The table lists 8 crystals with the zinc-blende structure with their band gap and refractive index. Every value comes from my LDA calculations in Quantum ESPRESSO. All structures had been relaxed with PBE first, and I used them as they were.

```
crystal  band gap (eV)  long-wavelength refractive index
GaN              1.560                              2.48
BAs              1.144                              3.14
GaP              1.355                              3.37
AlP              1.500                              2.90
AlAs             1.413                              3.13
BN               4.407                              2.13
BP               1.204                              3.03
AlN              3.247                              2.14
```

GaP comes out on top in refractive index at 3.37, while BN sits at the bottom with 2.13. There is a loose tendency for crystals with a higher refractive index to have a smaller band gap. Compare GaP with BAs. The refractive index of GaP is 3.37, that of BAs 3.14, but the band gap of GaP, 1.355 eV, is larger than that of BAs, 1.144 eV.